The maximum atomic spin moment and gap between filled and empty levels given below were computed for 10 indium vacancies at the HSE06 level, with VASP used for all runs. The crystal structures had been relaxed beforehand with r2SCAN, a different method from the one used here.

```
crystal     crystal structure                                      defect  max. spin moment of an atom (μB)  gap between filled and empty levels (eV)
AlInO3                    R3c                In vacancy, cell of 39 atoms                              0.67                                     1.474
Sc2AlInO6                  R3                In vacancy, cell of 39 atoms                              0.59                                     1.988
Al2GaIn3N6                 Cm  In vacancy (site 3 of 3), cell of 23 atoms                              0.57                                     1.121
ScZnInO4                  R3m                In vacancy, cell of 27 atoms                              0.56                                     0.343
InAlN2                   P3m1                In vacancy, cell of 35 atoms                              0.54                                     0.746
AlIn2N3                  P3m1  In vacancy (site 3 of 4), cell of 35 atoms                              0.52                                     0.604
MgIn2O4                spinel                In vacancy, cell of 27 atoms                              0.44                                     0.000
AlGaIn2O6               P-6m2                In vacancy, cell of 29 atoms                              0.38                                     0.000
GaInCu2O4                Pmma                In vacancy, cell of 31 atoms                              0.34                                     0.000
In3SbAs2                   Cm  In vacancy (site 5 of 6), cell of 23 atoms                              0.21                                     0.000
```

Averaged over the 6 crystals that contain aluminium, the gap between filled and empty levels comes to 0.989 eV, while the other crystals give a mean of 0.086 eV. A larger maximum atomic spin moment mostly goes together with a larger gap between filled and empty levels in this table. A counterexample is given by the In vacancy in AlInO3 and the In vacancy in Sc2AlInO6. Although the In vacancy in AlInO3 has the larger maximum atomic spin moment (0.67 μB against 0.59 μB), a smaller gap between filled and empty levels is obtained for it (1.474 eV against 1.988 eV).